Ionisation energy, minimum direct gap and electron affinity computed for a set of films with (11-20) faces

What follows are 8 films with (11-20) faces with their ionisation energy, minimum direct gap and electron affinity. Every value comes from our own PBE calculations in GPAW 26.7.0. Keep in mind that the geometries were taken from an LDA relaxation done beforehand.

| crystal | crystal structure | film | ionisation energy (eV) | minimum direct gap (eV) | electron affinity (eV) |
|---|---|---|---|---|---|
| AlGaO3(11-20) | R3c | 9.7 Å | 7.063 | 2.37 | 4.694 |
| Mg2ZnCdO4(11-20) | P3m1 | 4.9 Å | 5.584 | 1.87 | 3.713 |
| Ga3AsP2(11-20) | P3m1 | 3.9 Å | 5.440 | 2.01 | 3.686 |
| AlGaSbAs(11-20) | R3m | 4.1 Å | 5.161 | 1.58 | 3.671 |
| InCuPI(11-20) | R3m | 14.5 Å | 4.865 | 0.93 | 3.938 |
| GaBSbAs(11-20) | R3m | 7.6 Å | 4.729 | 0.96 | 4.112 |
| InCuO2(11-20) | P6_3/mmc | 6.6 Å | 4.484 | 0.37 | 4.138 |
| LiBSe2(11-20) | P3m1 | 8.8 Å | 4.405 | 1.28 | 3.135 |

If you sort by ionisation energy, you will see the minimum direct gap climb along with it for most of the crystals, though not for every one. An exception to watch for is InCuPI(11-20). Its ionisation energy of 4.865 eV is above the 4.405 eV of LiBSe2(11-20), and still its minimum direct gap (0.93 eV) is smaller than that of LiBSe2(11-20) (1.28 eV). The largest minimum direct gap belongs to AlGaO3(11-20), with 2.37 eV, and the smallest minimum direct gap to InCuO2(11-20), with 0.37 eV.